For 17 antimony-doped crystals, we calculated the gap between filled and empty levels and maximum atomic spin moment with PBEsol in GPAW, and the results are gathered in the table below.

```
crystal     crystal structure                             defect  gap between filled and empty levels (eV)  max. spin moment of an atom (μB)
BeF2                   P6_222         Sb-doped, cell of 27 atoms                                       1.1                              0.37
PbF2                 fluorite         Sb-doped, cell of 24 atoms                                       0.9                              0.31
LiHS                   Pmc2_1         Sb-doped, cell of 24 atoms                                       0.2                              0.29
LiGaSe2                Pna2_1         Sb-doped, cell of 32 atoms                                       0.5                              0.27
K3Na3B2S6                 P-1         Sb-doped, cell of 28 atoms                                       0.4                              0.27
MgZn4BeSe6               P3m1         Sb-doped, cell of 36 atoms                                       0.0                              0.22
MgTe                 wurtzite         Sb-doped, cell of 36 atoms                                       0.0                              0.21
ZnGa2S4                   I-4         Sb-doped, cell of 35 atoms                                       0.2                              0.21
AlAgS2                  I-42d         Sb-doped, cell of 32 atoms                                       0.1                              0.20
Si3N4                    P31c         Sb-doped, cell of 28 atoms                                       0.1                              0.20
CdS                  wurtzite         Sb-doped, cell of 36 atoms                                       0.0                              0.19
K2Se3                      Cc         Sb-doped, cell of 30 atoms                                       0.1                              0.19
Hg3Te2Br2               I2_13         Sb-doped, cell of 28 atoms                                       0.1                              0.18
Si2GeN4                P2_1/m         Sb-doped, cell of 28 atoms                                       0.0                              0.17
GeSe2                    Fdd2         Sb-doped, cell of 36 atoms                                       0.1                              0.13
Sn3Se5S                     –  Sb-doped, sheet, cell of 27 atoms                                       0.0                              0.13
SnSiO4                    I-4         Sb-doped, cell of 30 atoms                                       0.0                              0.12
```

- The maximum atomic spin moment ranges from 0.12 μB for Sb-doped SnSiO4 up to 0.37 μB for Sb-doped BeF2.
- There is a general tendency for the maximum atomic spin moment to be larger in crystals whose gap between filled and empty levels is larger.
- Compare Sb-doped K2Se3 with Sb-doped MgZn4BeSe6. Although the gap between filled and empty levels of Sb-doped K2Se3 (0.1 eV) is larger than that of Sb-doped MgZn4BeSe6 (0.0 eV), the maximum atomic spin moment of Sb-doped K2Se3 (0.19 μB) is smaller than that of Sb-doped MgZn4BeSe6 (0.22 μB).
- Averaged over the 3 crystals that contain silicon, the maximum atomic spin moment is 0.16 μB, compared with 0.23 μB for the remaining crystals.